In the following table I have gathered the electron affinity, ionisation energy and band gap of 6 films with (110) faces, which were obtained from WC calculations carried out in GPAW 26.7.0. All calculations were done on structures that had previously been relaxed with HSE06.

| crystal | crystal structure | film | electron affinity (eV) | ionisation energy (eV) | band gap (eV) |
|---|---|---|---|---|---|
| SrGeF6(110) | Fm-3m | 8.9 Å | 3.062 | 7.409 | 4.35 |
| ZnBeTe2(110) | I-42d | 10.3 Å | 3.280 | 5.263 | 1.98 |
| GaAlAs2(110) | I-42d | 10.0 Å | 4.390 | 5.149 | 0.76 |
| AlInP2(110) | I-42d | 6.0 Å | 4.694 | 5.408 | 0.71 |
| Ga2GeTe(110) | I-42d | 12.6 Å | 3.949 | 4.533 | 0.58 |
| SiN2(110) | Pa-3 | 4.7 Å | 4.896 | 5.106 | 0.21 |

At 7.409 eV, the ionisation energy of SrGeF6(110) is the highest in the table, whereas Ga2GeTe(110) has the lowest ionisation energy, with 4.533 eV. In most cases, the crystals with a higher ionisation energy are also the ones whose band gap is larger, so the two properties tend to rise together. Not all crystals fit this pattern, as the case of AlInP2(110) and ZnBeTe2(110) shows: the ionisation energy of AlInP2(110) is higher (5.408 eV against 5.263 eV), while its band gap is smaller (0.71 eV against 1.98 eV).